# Degree of spin polarisation near the Fermi level and density of states near the Fermi level for a set of crystals of three elements

Here we compare 6 crystals of three elements. For each one the table gives the degree of spin polarisation near the Fermi level and density of states near the Fermi level. The values come from LDA calculations in GPAW. We take the structures as relaxed with r2SCAN.

```
crystal                    degree of spin polarisation (%)  DOS within 0.2 eV of the Fermi level (states/eV per atom)
Co4PtGe (P-6m2)                                       54.8                                                      1.332
SrRuO3 (cubic perovskite)                             12.7                                                      0.826
TiTaO4 (I-4m2)                                        83.1                                                      0.743
HfTiBr6 (Fm-3m)                                       77.0                                                      0.668
BiFeO3 (R3c)                                          55.3                                                      0.779
MnGa4Ir3 (Im-3m)                                      62.8                                                      0.560
```

The density of states near the Fermi level of Co4PtGe is 1.332 states/eV per atom. This is the highest value here. The lowest value belongs to MnGa4Ir3, at 0.560 states/eV per atom. The degree of spin polarisation near the Fermi level and the density of states near the Fermi level tend to move in opposite directions. A higher degree of spin polarisation near the Fermi level usually goes with a lower density of states near the Fermi level.

An exception is TiTaO4 against MnGa4Ir3. Its degree of spin polarisation near the Fermi level is higher (83.1 % against 62.8 %), yet its density of states near the Fermi level is higher (0.743 states/eV per atom against 0.560 states/eV per atom). Co4PtGe and BiFeO3 have nearly the same degree of spin polarisation near the Fermi level, 54.8 % and 55.3 %. Their density of states near the Fermi level differs clearly: 1.332 states/eV per atom against 0.779 states/eV per atom.